## Table of effective hole mass and band gap for crystals of three elements

This table gives calculated values of the effective hole mass and band gap for 7 crystals of three elements. The calculations were carried out with LDA in FLEUR MaX-R8.1. The atomic positions and cell shapes were optimized in advance with another method, PBE.

| crystal | hole mass (mₑ) | band gap (eV) |
|---|---|---|
| GaBAs2 (P-4m2) | 0.14 | 0.3 |
| Sc3In2N5 (C2/m) | 0.48 | 1.5 |
| SiSnC2 (P6_3mc) | 0.48 | 1.1 |
| Hf2SnN4 (Imma) | 0.55 | 1.3 |
| LuYO3 (R-3c) | 0.83 | 3.0 |
| LuNbO4 (P-4m2) | 1.50 | 1.4 |
| ScAl3N4 (P-43m) | 1.87 | 3.1 |

The effective hole mass ranges from 0.14 mₑ for GaBAs2 to 1.87 mₑ for ScAl3N4. A larger effective hole mass usually goes together with a larger band gap in this table. A case that does not fit is that of Hf2SnN4 and Sc3In2N5. The effective hole mass is 0.55 mₑ for Hf2SnN4 and 0.48 mₑ for Sc3In2N5, and the band gap is 1.3 eV and 1.5 eV, so the crystal with the larger effective hole mass here has the smaller band gap.